### Values of formation energy, volume per atom and effective electron mass calculated for crystals that contain aluminium

For 10 crystals that contain aluminium, the formation energy, volume per atom and effective electron mass were calculated with PBE. The calculations were performed with VASP, and the results are collected in the table.

\begin{tabular}{lrrrr}
\hline
crystal & structure & formation energy (eV/atom) & volume per atom (Å³) & electron mass (mₑ) \\
\hline
Al3InSb2P2 & Cm & -0.283 & 26.572 & 0.26 \\
Al8Bi2SbAs5 & I-42m & -0.265 & 26.511 & 0.06 \\
AlIn3As2P2 & R3m & -0.296 & 26.429 & 0.03 \\
Al2GaAs2P & P3m1 & -0.478 & 22.660 & 0.09 \\
Nb3Al2GaN8 & Pm & -0.855 & 13.974 & 1.06 \\
YAlGa4N6 & P3m1 & -0.688 & 12.574 & 0.19 \\
AlB5P5N & P31m & -0.301 & 11.843 & 0.34 \\
Sc2AlInN4 & I-4m2 & -1.038 & 11.290 & 0.48 \\
Sc4Al2InN7 & Cm & -1.303 & 10.909 & 0.47 \\
AlNO4 & P3\_221 & -0.968 & 10.245 & 0.58 \\
\hline
\end{tabular}

The formation energies and volumes per atom in the table are broadly correlated: crystals with a higher formation energy mostly show a larger volume per atom. An exception to this trend is AlB5P5N: its formation energy is higher than that of Nb3Al2GaN8 (−0.301 eV/atom vs −0.855 eV/atom), yet its volume per atom is smaller (11.843 Å³ vs 13.974 Å³).

Although the formation energies of AlIn3As2P2 and AlB5P5N are almost equal, at −0.296 eV/atom and −0.301 eV/atom, their volumes per atom are clearly different, at 26.429 Å³ and 11.843 Å³. With 26.572 Å³, Al3InSb2P2 has the largest volume per atom of all crystals in the table, whereas the volume per atom of AlNO4 is smallest, at 10.245 Å³. When the crystals are divided according to whether they contain nitrogen, the mean volume per atom is 11.806 Å³ for the 6 that do and 25.543 Å³ for those that do not.